Below are the work function and density of states near the Fermi level of 11 films that contain molybdenum, all calculated with r2SCAN+rVV10 using VASP 6.6.1. I took the structures from an earlier relaxation with r2SCAN.

```
crystal          crystal structure    film  work function (eV)  DOS within 0.2 eV of the Fermi level (states/eV per atom)
MoP2(010)                   Cmc2_1  22.3 Å                 4.9                                                        0.2
MoP(11-20)                 WC type   4.8 Å                 4.9                                                        0.4
MoSiC2(11-20)                 P3m1   7.7 Å                 4.7                                                        0.5
W2MoSi4Ge2(100)               Fmm2   9.2 Å                 4.4                                                        0.5
WMoSi3Ge(010)                 Amm2   4.6 Å                 4.5                                                        0.5
MoB2(11-20)                 P6/mmm   4.5 Å                 5.3                                                        0.6
Nb2Mo3(100)                   C2/m  13.0 Å                 4.1                                                        0.7
CrMoSi2(001)                  P2_1  14.1 Å                 4.1                                                        0.8
WMo2(0001)               CdI2 type   8.2 Å                 4.2                                                        0.8
TiMoN(110)                  I4_1md   5.9 Å                 3.6                                                        0.9
NiRuMo(100)                   C2/m   9.3 Å                 4.5                                                        0.9
```

Where the work function is larger, the density of states near the Fermi level is mostly lower. NiRuMo(100) does not follow this: its work function is larger than that of Nb2Mo3(100) (4.5 eV against 4.1 eV), yet its density of states near the Fermi level is higher (0.9 states/eV per atom against 0.7 states/eV per atom).